# Computed density and volume per atom of crystals of space group Fmm2

The values of density and volume per atom below were calculated, not measured. They cover 16 crystals of space group Fmm2 and were obtained with PBE in the unnamed code. The mean atomic mass comes directly from the formula, not from the calculations. Whether all of these crystals can be made is not shown by the calculations. Some exist only on paper.

```json
[
  {"crystal": "Li3PSe2S2", "mean atomic mass (u)": 34.2, "density (g/cm³)": 2.6, "volume per atom (Å³)": 21.819},
  {"crystal": "Mg6BiSbAs2", "mean atomic mass (u)": 62.6, "density (g/cm³)": 3.8, "volume per atom (Å³)": 27.417},
  {"crystal": "Rb2HfI3Cl3", "mean atomic mass (u)": 92.9, "density (g/cm³)": 3.9, "volume per atom (Å³)": 40.014},
  {"crystal": "Al2In2As3P", "mean atomic mass (u)": 67.4, "density (g/cm³)": 4.4, "volume per atom (Å³)": 25.545},
  {"crystal": "Al2Ga2Sb3As", "mean atomic mass (u)": 79.2, "density (g/cm³)": 4.6, "volume per atom (Å³)": 28.334},
  {"crystal": "Ga3InAs2P2", "mean atomic mass (u)": 67.0, "density (g/cm³)": 4.7, "volume per atom (Å³)": 23.558},
  {"crystal": "AlCo2Ni2Si7", "mean atomic mass (u)": 38.2, "density (g/cm³)": 4.8, "volume per atom (Å³)": 13.229},
  {"crystal": "Cd2Sn2AsP3", "mean atomic mass (u)": 78.8, "density (g/cm³)": 4.9, "volume per atom (Å³)": 26.927},
  {"crystal": "SiGe4Sn3", "mean atomic mass (u)": 84.3, "density (g/cm³)": 5.0, "volume per atom (Å³)": 27.854},
  {"crystal": "V4Co2Ni2Si3Ge", "mean atomic mass (u)": 49.7, "density (g/cm³)": 6.0, "volume per atom (Å³)": 13.661},
  {"crystal": "Mg3ZnCd8Pd2Pt2", "mean atomic mass (u)": 102.5, "density (g/cm³)": 9.2, "volume per atom (Å³)": 18.595},
  {"crystal": "NiCuRh", "mean atomic mass (u)": 75.0, "density (g/cm³)": 9.8, "volume per atom (Å³)": 12.730},
  {"crystal": "MgZn3Cd8Pd2Pt2", "mean atomic mass (u)": 107.7, "density (g/cm³)": 9.9, "volume per atom (Å³)": 18.117},
  {"crystal": "Ta2V2C3N", "mean atomic mass (u)": 64.2, "density (g/cm³)": 10.3, "volume per atom (Å³)": 10.342},
  {"crystal": "Ta2V2CN3", "mean atomic mass (u)": 64.7, "density (g/cm³)": 10.7, "volume per atom (Å³)": 10.007},
  {"crystal": "ZrHfIn3Au3", "mean atomic mass (u)": 150.6, "density (g/cm³)": 12.3, "volume per atom (Å³)": 20.409}
]
```

Rb2HfI3Cl3 has the largest volume per atom in the table, at 40.014 Å³. Ta2V2CN3 has the smallest, at 10.007 Å³. Sorting by the density roughly sorts the crystals by the volume per atom in reverse. SiGe4Sn3 and Li3PSe2S2 go against the tendency. The density is higher for SiGe4Sn3, at 5.0 g/cm³ against 2.6 g/cm³. Its volume per atom is still larger, at 27.854 Å³ against 21.819 Å³. Density equals mean atomic mass divided by volume per atom. For SiGe4Sn3 the mean atomic mass is 84.3 u. For Li3PSe2S2 it is 34.2 u. This difference makes SiGe4Sn3 denser than Li3PSe2S2, even with its larger volume per atom. A further exception is ZrHfIn3Au3 compared with AlCo2Ni2Si7. The density of ZrHfIn3Au3 is higher: 12.3 g/cm³ versus 4.8 g/cm³. Its volume per atom is still larger: 20.409 Å³ versus 13.229 Å³. Despite its larger volume per atom, ZrHfIn3Au3 has the higher density. Its mean atomic mass is 150.6 u, while that of AlCo2Ni2Si7 is 38.2 u. The heavier atoms outweigh the extra volume. The 3 crystals that contain vanadium have a mean volume per atom of 11.337 Å³. The others average 23.427 Å³.